Calculated substitution energy and change in volume per atom of point defects in crystals that contain nitrogen

In this section I turn to 11 point defects in crystals that contain nitrogen. Their substitution energy and change in volume per atom, as listed below, come from calculations with r2SCAN that I carried out in VASP 6.6.1.

```
crystal    crystal structure                      defect  substitution energy (eV)  change in volume (%)
W4MoN5                 P-6m2  Ta-doped, cell of 40 atoms                      -2.5                 0.470
YSc2N3                 P-3m1  Hf-doped, cell of 24 atoms                      -0.5                -0.408
InN                 wurtzite  Mg-doped, cell of 36 atoms                      -0.1                -0.954
TaNb2CN2                P3m1   W-doped, cell of 24 atoms                       1.2                -0.589
Zr5TiN6                 Pmmm  Nb-doped, cell of 24 atoms                       1.5                -1.089
Hf4CN3                  R-3m   B-doped, cell of 32 atoms                       2.3                 1.259
AlIn5N6                 P3m1  Si-doped, cell of 36 atoms                       3.6                 3.511
Sc5AlN6                 P2/m   C-doped, cell of 24 atoms                       4.3                 1.025
HfTiN2                P4/mmm  Sn-doped, cell of 32 atoms                       6.5                 1.939
Hf4TiC2N3                R3m  Bi-doped, cell of 30 atoms                       8.6                 2.644
BN               zinc blende  Sn-doped, cell of 54 atoms                      13.6                 5.382
```

No crystal in the table exceeds Sn-doped BN in change in volume per atom (5.382 %), and none falls below Nb-doped Zr5TiN6 (-1.089 %). By and large, substitution energy and change in volume per atom move in the same direction in this table. I note an exception in Nb-doped Zr5TiN6 and Ta-doped W4MoN5. Although Nb-doped Zr5TiN6 has a higher substitution energy (1.5 eV) than Ta-doped W4MoN5 (-2.5 eV), its change in volume per atom of -1.089 % is smaller than the 0.470 % found for Ta-doped W4MoN5. Each defect is taken as neutral, and atoms are exchanged with the pure elements when computing its energy.